### Maximum zone-centre phonon frequency without LO shift, volume per atom and minimum optical phonon frequency calculated for crystals of space group I4/mmm

Using SevenNet 0.13.0, we computed the maximum zone-centre phonon frequency without LO shift, volume per atom and minimum optical phonon frequency of 8 crystals of space group I4/mmm at the SevenNet-0 level. The results are listed in the table.

| crystal | max. phonon at Γ, no LO shift (cm⁻¹) | volume per atom (Å³) | min. optical phonon at Γ (cm⁻¹) |
|---|---|---|---|
| Co2IrSi6 | 377.6 | 13.8 | 82.0 |
| Sr2TiO4 | 543.4 | 14.0 | 100.0 |
| CoNi2Pd | 249.1 | 12.1 | 141.3 |
| W2Mo3 | 186.7 | 16.1 | 63.0 |
| Fe2CoPt | 210.8 | 12.5 | 103.7 |
| In3Sb2P | 234.2 | 26.7 | -94.8 |
| Zr2Au | 190.9 | 21.4 | 78.9 |
| Co2PtSi6 | 386.3 | 13.9 | 54.6 |

In general, the volume per atom decreases as the minimum optical phonon frequency increases, so that a higher minimum optical phonon frequency mostly goes with a smaller volume per atom. For Zr2Au and Co2PtSi6 the trend is reversed: Zr2Au has the higher minimum optical phonon frequency of the two (78.9 cm⁻¹ against 54.6 cm⁻¹), while its volume per atom is larger (21.4 Å³ against 13.9 Å³). As is customary, the table gives imaginary phonon frequencies with a negative sign, and each of them signals that the structure in this form is unstable.